The following table contains calculated values of the maximum atomic spin moment, mean nearest-neighbour distance and density for 9 crystals of three elements. The calculations were performed in Quantum ESPRESSO with PBE. It should be kept in mind that the mean atomic mass follows from the composition and was not calculated.

```
crystal	structure	max. spin moment of an atom (μB)	mean nearest-neighbour distance (Å)	density (g/cm³)	mean atomic mass (u)
Co3AlB	Pm-3m	0.397	2.0373	6.688	42.92
CoNiGe	P3m1	0.584	2.3863	8.983	63.42
Mn3AlC	Pm-3m	1.237	2.0591	6.153	40.76
V2AlO4	I4_1/amd	1.630	1.8676	4.503	27.55
CoNiPd2	Pmm2	2.020	2.5440	10.285	82.62
FeCoSn2	P6/mmm	2.082	2.6223	8.275	88.05
MnCrO4	Cmmm	2.233	1.8955	4.979	28.49
ScFeRh	Imma	2.314	2.6209	7.264	67.90
Al2CoO4	spinel	2.367	1.9402	4.298	25.27
```

Of the crystals in the table, FeCoSn2 has the largest mean nearest-neighbour distance, at 2.6223 Å, and V2AlO4 has the smallest, at 1.8676 Å. A tendency is apparent: where the mean nearest-neighbour distance is larger, the mean atomic mass is usually higher as well. This does not hold for Mn3AlC and Co3AlB. The mean nearest-neighbour distance is 2.0591 Å for Mn3AlC and 2.0373 Å for Co3AlB, whereas the mean atomic mass is 40.76 u for Mn3AlC and 42.92 u for Co3AlB, so that the mean atomic mass of Mn3AlC is lower.